The values of formation energy, density and volume per atom in this table are calculated, not measured. They come from PBEsol runs in VASP 6.6.1 for 11 crystals of three elements. The column of mean atomic mass comes from the formula, not from the calculations.

| crystal | structure | mean atomic mass (u) | formation energy (eV/atom) | density (g/cm³) | volume per atom (Å³) |
|---|---|---|---|---|---|
| SiSnC2 | R3m | 43 | 0.393 | 5.434 | 13.05 |
| MnCo2Pd2 | R3m | 77 | 0.109 | 9.998 | 12.81 |
| Mn2Ni3Au3 | P-4m2 | 110 | −0.040 | 13.420 | 13.56 |
| GaFe3O | Pm-3m | 51 | −0.308 | 7.837 | 10.73 |
| HfSn3S8 | I-42m | 66 | −0.551 | 5.179 | 21.14 |
| Pt2SiSn | Pmc2_1 | 134 | −0.566 | 12.820 | 17.39 |
| Ga3ClO4 | P4/mmm | 39 | −1.337 | 5.108 | 12.54 |
| SiC3O8 | C2 | 16 | −1.425 | 3.068 | 8.67 |
| Hf2SN2 | P6_3/mmc | 83 | −1.919 | 10.010 | 13.84 |
| Sc4N3F3 | C2 | 28 | −2.550 | 3.655 | 12.67 |
| YTaO4 | Cmc2_1 | 56 | −3.290 | 7.076 | 13.06 |

The density is highest for Mn2Ni3Au3, with 13.420 g/cm³. It is lowest for SiC3O8, with 3.068 g/cm³. Sorting by density roughly sorts by mean atomic mass in the same direction. The match is not exact. GaFe3O and HfSn3S8 do not fit the tendency. The density is 7.837 g/cm³ for GaFe3O and 5.179 g/cm³ for HfSn3S8. The mean atomic mass is 51 u for GaFe3O and 66 u for HfSn3S8, so the mean atomic mass of GaFe3O is lower. HfSn3S8 is the less dense of the two, even with heavier atoms. Its volume per atom is 21.14 Å³, while that of GaFe3O is 10.73 Å³. As density is mean atomic mass divided by volume per atom, the volume difference decides it.